We calculated the mean nearest-neighbour distance and band gap of 10 crystals of space group I4_1md with WC in SIESTA. The results are collected in the table.

```
crystal  mean nearest-neighbour distance (Å)  band gap (eV)
NbAs                                   2.619          0.000
TaAs                                   2.607          0.000
LaNiSi                                 2.569          0.000
NbP                                    2.527          0.000
TiMoN                                  2.054          0.000
NbNO                                   1.938          0.974
GeSnO4                                 1.935          0.410
TaAlO4                                 1.914          2.442
SiGeO4                                 1.799          2.506
TiSiO4                                 1.796          1.496
```

The largest mean nearest-neighbour distance belongs to NbAs (2.619 Å). The smallest belongs to TiSiO4 (1.796 Å). As a tendency, the band gap is smaller for the crystals with a larger mean nearest-neighbour distance. NbNO and GeSnO4 run against this tendency. The mean nearest-neighbour distance is 1.938 Å for NbNO and 1.935 Å for GeSnO4, but the band gap of NbNO, 0.974 eV, is larger than that of GeSnO4, 0.410 eV. A similar mean nearest-neighbour distance does not imply a similar band gap: NbNO and TaAlO4 have 1.938 Å and 1.914 Å in the first, but 0.974 eV and 2.442 eV in the second.